For this report, the change in volume per atom and substitution energy of 7 cerium-doped crystals that contain oxygen were calculated with MACE-MPA-0 using MACE 0.3.16, and the results are collected in the following table.

```
crystal   crystal structure                      defect  change in volume (%)  substitution energy (eV)
AlGaO3                  R32  Ce-doped, cell of 40 atoms                  4.88                       1.0
In2O3                  Ia-3  Ce-doped, cell of 40 atoms                  1.23                      -4.6
SrTiO3               I4/mcm  Ce-doped, cell of 40 atoms                  4.06                       1.0
HfO2               P4_2/nmc  Ce-doped, cell of 24 atoms                  2.83                       0.5
La2Ti2O7             Cmc2_1  Ce-doped, cell of 44 atoms                 -0.19                       0.3
Y2O3                   Ia-3  Ce-doped, cell of 40 atoms                  0.51                      -0.1
Ta2O5                  C2/c  Ce-doped, cell of 42 atoms                  3.01                       0.4
```

There is a tendency in the table for a higher substitution energy to go together with a larger change in volume per atom, even if not every crystal fits it. Not all crystals fit this pattern, as the case of Ce-doped La2Ti2O7 and Ce-doped In2O3 shows: the substitution energy of Ce-doped La2Ti2O7 is higher (0.3 eV against -4.6 eV), while its change in volume per atom is smaller (-0.19 % against 1.23 %). Only neutral defects are considered, and their energies are relative to the pure elements with which atoms are exchanged.